**Table of density, shear modulus, elastic constant C11 and elastic constant C12 for crystals of two elements**

Calculated density, shear modulus, elastic constant C11 and elastic constant C12 of 12 crystals of two elements. Method PBE, program unnamed.

| crystal | structure | density (g/cm³) | shear modulus (GPa) | C11 (GPa) | C12 (GPa) |
|---|---|---|---|---|---|
| TiC | rock salt | 4.9 | 180.42 | 512.68 | 121.00 |
| VSi2 | P6_222 | 4.6 | 148.43 | 366.29 | 56.18 |
| TiO2 | rutile | 4.2 | 109.38 | 258.23 | 168.61 |
| Nb3Si | Pm-3n | 7.6 | 81.39 | 317.58 | 113.63 |
| Ti2C | Fd-3m | 4.4 | 79.50 | 201.38 | 110.16 |
| SiGe11 | P3m1 | 4.9 | 45.96 | 128.35 | 32.64 |
| MnO | R-3m | 5.4 | 44.27 | 240.45 | 129.07 |
| TiZn3 | Cu3Au type | 6.7 | 43.18 | 124.67 | 86.96 |
| SiO2 | P3_121 | 2.5 | 41.79 | 81.21 | −1.36 |
| BaF2 | fluorite | 4.8 | 23.91 | 87.41 | 37.24 |
| SiSn7 | P3m1 | 5.2 | 21.64 | 69.23 | 27.39 |
| TlBr | rock salt | 6.1 | 6.44 | 34.25 | 7.01 |

Mostly, a crystal with a higher elastic constant C11 also has a higher shear modulus. An exception is Nb3Si: its elastic constant C11 is higher than that of TiO2 (317.58 GPa against 258.23 GPa), yet its shear modulus is lower (81.39 GPa against 109.38 GPa). Crystals that contain titanium (4 of them) average 103.12 GPa in shear modulus, against 51.73 GPa for the others.

As PBE typically gives slightly larger volumes than measured, the densities are slightly low.